Computed elastic constant C13, formation energy and mean nearest-neighbour distance for crystals of three elements

For 18 crystals of three elements, the elastic constant C13, formation energy and mean nearest-neighbour distance were calculated with r2SCAN+rVV10. The calculations were performed with the unnamed plane-wave code, and the results are collected in the table.

| crystal | C13 (GPa) | formation energy (eV/atom) | mean nearest-neighbour distance (Å) |
|---|---|---|---|
| BaSnO2 (P4mm) | 53 | -2.141 | 2.3128 |
| SrSb2O6 (P-31m) | 58 | -2.136 | 2.0525 |
| WMoO4 (P-6m2) | 13 | -2.083 | 2.0288 |
| Pb3I5Br (P3m1) | 10 | -1.044 | 3.1933 |
| Al3NiPt (P3m1) | 94 | -0.830 | 2.4678 |
| Ga2CoS4 (P-3m1) | 16 | -0.767 | 2.2683 |
| NaAgSe (P4/nmm) | 30 | -0.731 | 2.8365 |
| MoTeS (R3m) | 16 | -0.629 | 2.5221 |
| SiGeS4 (P-4m2) | 12 | -0.606 | 2.1928 |
| Ga2TeSe (P6_3mc) | 9 | -0.513 | 2.4969 |
| MoTeSe (P6_3mc) | 12 | -0.507 | 2.5991 |
| MgSiAs2 (I-42d) | 56 | -0.409 | 2.4178 |
| VCrTe4 (P-3m1) | 26 | -0.397 | 2.7052 |
| Ga2In3P5 (I-4m2) | 59 | -0.391 | 2.4443 |
| SiPbS4 (P-4m2) | 15 | -0.346 | 2.3338 |
| WTeSe (P6_3mc) | 12 | -0.320 | 2.6014 |
| WPbSe4 (I4_1/a) | 30 | -0.295 | 2.4448 |
| Sb2Te2S (R3m) | 21 | -0.161 | 2.9006 |

The highest elastic constant C13 in the table is found for Al3NiPt, at 94 GPa, and the lowest for Ga2TeSe, at 9 GPa. No clear relation between the mean nearest-neighbour distance and the elastic constant C13 is apparent in this table. Al3NiPt and Ga2In3P5 have nearly the same mean nearest-neighbour distance (2.4678 Å and 2.4443 Å), but their elastic constants C13 differ clearly (94 GPa and 59 GPa).